Each of the 9 films that contain platinum in the table was calculated with BLYP in SIESTA 5.4.2, and the table gives the resulting density of states near the Fermi level and work function. Before these calculations, all structures were relaxed with PBEsol.

| crystal | crystal structure | film | DOS within 0.2 eV of the Fermi level (states/eV per atom) | work function (eV) |
|---|---|---|---|---|
| CoNiPt2(110) | Pmmm | 4.3 Å | 1.5 | 4.77 |
| AgAu2Pt3(010) | Amm2 | 4.2 Å | 1.1 | 4.67 |
| FeCoPt2(110) | Pmmm | 8.7 Å | 1.0 | 4.59 |
| CuPt(10-10) | R-3m | 5.4 Å | 0.7 | 4.79 |
| PdPtBiSb(11-20) | P3m1 | 6.3 Å | 0.5 | 4.10 |
| La3Lu2Pt10Si5Ge5(010) | – | 11 Å, Lu at the surface | 0.5 | 3.93 |
| PdPtGe2(010) | Pmc2_1 | 6.1 Å | 0.5 | 4.42 |
| Li2Pt3B(001) | P4_332 | 5.1 Å | 0.3 | 3.93 |
| PtSi(001) | Pnma | 11.8 Å | 0.3 | 4.28 |

There is a general tendency for a higher density of states near the Fermi level to go with a larger work function. The tendency does not hold for La3Lu2Pt10Si5Ge5(010) and PtSi(001). Although the density of states near the Fermi level of La3Lu2Pt10Si5Ge5(010) is higher (0.5 states/eV per atom compared with 0.3 states/eV per atom), its work function of 3.93 eV is smaller than the 4.28 eV of PtSi(001). The same kind of deviation appears for AgAu2Pt3(010) and CuPt(10-10). With 1.1 states/eV per atom, AgAu2Pt3(010) has the higher density of states near the Fermi level of the two (against 0.7 states/eV per atom for CuPt(10-10)), and yet its work function of 4.67 eV is smaller than the value of 4.79 eV for CuPt(10-10).